What follows are the calculated minimum optical phonon frequency and bulk modulus of 16 crystals of space group Pm. The method was PET-OMAD-S, and the program was UPET.

| crystal | min. optical phonon at Γ (cm⁻¹) | bulk modulus (GPa) |
|---|---|---|
| TaNbC2 | 56.09 | 266 |
| WSiGe | 124.73 | 201 |
| ScAl6GaN8 | 126.45 | 187 |
| Zn3In2Si3N8 | 72.47 | 167 |
| PdPt3Ge4 | 55.15 | 152 |
| Ti3VSi2Ge2 | 141.53 | 145 |
| Hf3VAlSi3 | 99.32 | 143 |
| Zn5Hg3S8 | 19.87 | 68 |
| Al2In4SbP5 | 40.04 | 64 |
| SiGe10Sn | 40.20 | 62 |
| BeCd2HgSe4 | 25.46 | 55 |
| Zn2Cd2TeSe3 | 32.26 | 52 |
| Zn3CdTe2Se2 | 37.57 | 52 |
| Cd6Te3Se2S | 24.48 | 46 |
| Zn2Pb6Se5S3 | 28.10 | 44 |
| Cd3HgTe3S | 21.68 | 43 |

Ti3VSi2Ge2 has the highest minimum optical phonon frequency in the table. The lowest belongs to Zn5Hg3S8. In most cases, the crystals with the higher bulk modulus also show the higher minimum optical phonon frequency. TaNbC2 and Ti3VSi2Ge2 break the pattern. The bulk modulus of TaNbC2, 266 GPa, is higher than the 145 GPa of Ti3VSi2Ge2. Even so, its minimum optical phonon frequency is lower: 56.09 cm⁻¹ against 141.53 cm⁻¹. Crystals that contain silicon number 5 here. They have a mean minimum optical phonon frequency of 95.65 cm⁻¹, while the others have one of 42.47 cm⁻¹.